## Mean nearest-neighbour distance, formation energy and density of crystals of three elements

We calculated the mean nearest-neighbour distance, formation energy and density of 10 crystals of three elements with PET-OMAD-S, using UPET 0.3.1. The results are shown in the table below.

```
crystal   structure  mean nearest-neighbour distance (Å)  formation energy (eV/atom)  density (g/cm³)
Pt2SiGe      Pmc2_1                                 2.44                       -0.61             13.1
YSc2N3       I4/mmm                                 2.21                       -1.96              5.0
Na3AsSe4    P-42_1c                                 2.58                       -0.67              3.9
In3BP4          R3m                                 2.33                        0.05              4.6
ZnCd2Se3       P3m1                                 2.54                       -0.58              5.6
Tl3AsSe3        R3m                                 2.73                       -0.26              7.9
Ga7SbAs6      I-4m2                                 2.47                       -0.27              5.3
MgCd2S3        Immm                                 2.64                       -0.85              5.0
TiTaC2         P2/m                                 2.16                       -0.89             10.1
Ga4B3P7          Cm                                 2.09                       -0.27              3.9
```

In this table, the formation energy and the density do not seem to be related in any clear way.